## Computed band gaps for crystals of space group R-3m

For 6 crystals of space group R-3m, we calculated the band gaps with HSE06, using VASP, and the results are collected in the table below. All structures had previously been relaxed with rVV10, a different method from the one used for the properties. The column for mean atomic mass is derived from each formula and does not depend on the calculations.

```
crystal	band gap (eV)	mean atomic mass (u)
C	0.00	12.01
SnSb2Te4	0.34	124.66
PbSb2Te2S2	0.46	110.01
PbAs2Te2S2	0.74	96.62
PbBi2Te2S2	0.74	134.93
GeBi2Te4	0.89	143.00
```

Among these crystals, GeBi2Te4 has the largest band gap at 0.89 eV, while C has the smallest at 0.00 eV. There is a broad tendency for the band gap to be larger in crystals whose mean atomic mass is higher. The trend does not hold for SnSb2Te4 and PbAs2Te2S2. Although the mean atomic mass of SnSb2Te4, 124.66 u, is higher than that of PbAs2Te2S2, 96.62 u, its band gap is smaller, at 0.34 eV against 0.74 eV. Going down the group in the series PbAs2Te2S2 0.74 eV, PbSb2Te2S2 0.46 eV, PbBi2Te2S2 0.74 eV, the band gap rises at some steps and falls at others.